## Computed volume per atom and formation energy for a set of crystals that contain manganese

Listed below are the volume per atom and formation energy of 10 crystals that contain manganese, as calculated using PET-OMat-S and the UPET code. The mean atomic mass was obtained from the formula and not from the calculations.

```
crystal             mean atomic mass (u)  volume per atom (Å³)  formation energy (eV/atom)
MnFeNi5Pt (Pmm2)                      75                 11.86                      -0.156
MnFe6Pt (P4/mmm)                      73                 12.05                       0.006
Mn3Pd (P-6m2)                         68                 12.28                       0.063
VMnZn (Ama2)                          57                 13.25                       0.094
MnGa2Ru (P4/mmm)                      74                 14.01                      -0.189
HfMn2 (P6_3/mmc)                      96                 14.02                      -0.308
Na4Mn4As3P (Pmm2)                     47                 18.06                      -0.360
MnZnSe2 (P-3m1)                       70                 19.86                      -0.398
LuMn2Sb2 (P-3m1)                     106                 23.87                      -0.185
Ca2ScMnBi4 (P-4m2)                   127                 29.14                      -0.418
```

Crystals with a larger volume per atom tend to have a lower formation energy. Not all crystals follow this pattern. The volume per atom is larger for VMnZn (13.25 Å³) than for MnFeNi5Pt (11.86 Å³), whereas the formation energy of VMnZn (0.094 eV/atom) is higher than that of MnFeNi5Pt (-0.156 eV/atom). The volume per atom ranges from 11.86 Å³ for MnFeNi5Pt to 29.14 Å³ for Ca2ScMnBi4.